For 11 crystals of space group C2/m, we calculated maximum zone-centre phonon frequency without LO shift, bulk modulus and shear modulus with PET-OMat-S, using UPET 0.3.1. The results are given in the following table.

```
crystal,"max. phonon at Γ, no LO shift (cm⁻¹)",bulk modulus (GPa),shear modulus (GPa)
Ag2GePbS4,242.43,66,18.2
Sr3Nb2S7,387.54,71,26.3
Hf4ZnSn,164.62,105,47.8
Co3IrSi8,374.60,163,56.4
Co2AuBiO4,585.50,151,58.7
MnRu3O8,659.48,193,90.8
VMn3O8,700.24,182,97.5
NbW6,242.55,276,122.1
TiNb4CN4,706.12,265,128.9
WMoSi4,427.93,209,160.3
Hf2VC3,740.77,244,169.4
```

The highest maximum zone-centre phonon frequency without LO shift in the table belongs to Hf2VC3, at 740.77 cm⁻¹, and the lowest to Hf4ZnSn, at 164.62 cm⁻¹. The shear modulus and the maximum zone-centre phonon frequency without LO shift tend to rise together: a higher shear modulus usually comes with a higher maximum zone-centre phonon frequency without LO shift. Against this trend, NbW6 has a higher shear modulus than Co2AuBiO4 (122.1 GPa versus 58.7 GPa), and still the maximum zone-centre phonon frequency without LO shift of NbW6 is lower: 242.55 cm⁻¹ against 585.50 cm⁻¹. Among the entries, 3 contain oxygen. Their mean maximum zone-centre phonon frequency without LO shift is 648.41 cm⁻¹, compared with 410.82 cm⁻¹ for the rest. Calculations of this kind do not show whether all of these crystals can be made, and some of them exist only on paper.